## Computed mean nearest-neighbour distance, density and formation energy across crystals of space group Pmn2_1

Here are 16 crystals of space group Pmn2_1 with their mean nearest-neighbour distance, density and formation energy, all calculated with PBEsol in VASP.

```
crystal,mean nearest-neighbour distance (Å),density (g/cm³),formation energy (eV/atom)
TaWO4,1.9854,10.4,-2.3006
MoSnO4,2.0201,6.5,-1.7933
MgCdW2O6,2.0220,9.2,-1.8090
CdBi2O6,2.1245,8.1,-0.8615
TaSeO,2.1288,9.2,-1.4322
MnCo2WP2,2.2617,10.2,-0.6116
Co2SiGe,2.2855,7.6,-0.4423
CoIrSi2,2.3129,10.0,-0.6639
Mg2GaAgS4,2.3441,3.4,-0.9723
TiNbS4,2.3896,4.0,-1.1081
NiPtGe2,2.4180,11.2,-0.4256
TaIr2MoSi2,2.4426,13.9,-0.7107
Ag3AsSe4,2.4525,6.1,-0.0271
HfNiGe2,2.4663,10.2,-0.4342
NiPdSn2,2.5867,9.4,-0.3886
InCuAg2,2.7986,10.0,-0.0073
```

The mean nearest-neighbour distance is largest for InCuAg2, at 2.7986 Å, and smallest for TaWO4, at 1.9854 Å. Crystals with a higher formation energy mostly have a larger mean nearest-neighbour distance as well, though not without exception. Against this tendency, MnCo2WP2 has a higher formation energy than TiNbS4 (−0.6116 eV/atom against −1.1081 eV/atom) and yet a smaller mean nearest-neighbour distance (2.2617 Å against 2.3896 Å). This kind of calculation leaves open whether each of these crystals can be made, and a few of them exist only on paper.